Data set of crystals of space group Fmm2: formation energy and volume per atom

For 16 crystals of space group Fmm2 we calculated the formation energy and volume per atom with PBE+U, using VASP 6.6.1, and collected the results in the table below.

| crystal | formation energy (eV/atom) | volume per atom (Å³) |
|---|---|---|
| Ba4Ni6MoO16 | -1.781 | 18.46 |
| Sr4Ni6MoO16 | -1.767 | 17.44 |
| Sr4Fe6MoO16 | -2.262 | 18.80 |
| BaCr2F10 | -3.071 | 16.88 |
| Cd4Co6MoO16 | -1.367 | 16.36 |
| Sr4Fe6SbO12 | -2.001 | 20.83 |
| Li6CrO5 | -2.131 | 8.80 |
| Cd4Fe6O13 | -1.521 | 16.20 |
| Ca4Fe6MoO16 | -2.244 | 17.53 |
| Li3VO3 | -2.117 | 10.57 |
| Sr2CaMn3O9 | -2.460 | 11.41 |
| Sr4V2TlO9 | -2.717 | 14.54 |
| Ba4Co6SeO16 | -1.940 | 18.34 |
| Ca4Ni6MoO16 | -1.755 | 16.74 |
| GdCo4Ge2Sn4 | -0.276 | 17.94 |
| Sr2NiSn3O9 | -2.239 | 13.38 |

Within this set, there is no clear link between volume per atom and formation energy. Moving one element down a group of the periodic table while keeping the rest fixed gives Ca4Ni6MoO16 16.74 Å³, Sr4Ni6MoO16 17.44 Å³, Ba4Ni6MoO16 18.46 Å³. The volume per atom grows at every step. Sr4Fe6SbO12 has the largest volume per atom in the table, at 20.83 Å³. The smallest volume per atom belongs to Li6CrO5, at 8.80 Å³. With volumes per atom of 16.88 Å³ and 16.74 Å³, BaCr2F10 and Ca4Ni6MoO16 are nearly alike in this respect. Their formation energies, however, are -3.071 eV/atom and -1.755 eV/atom.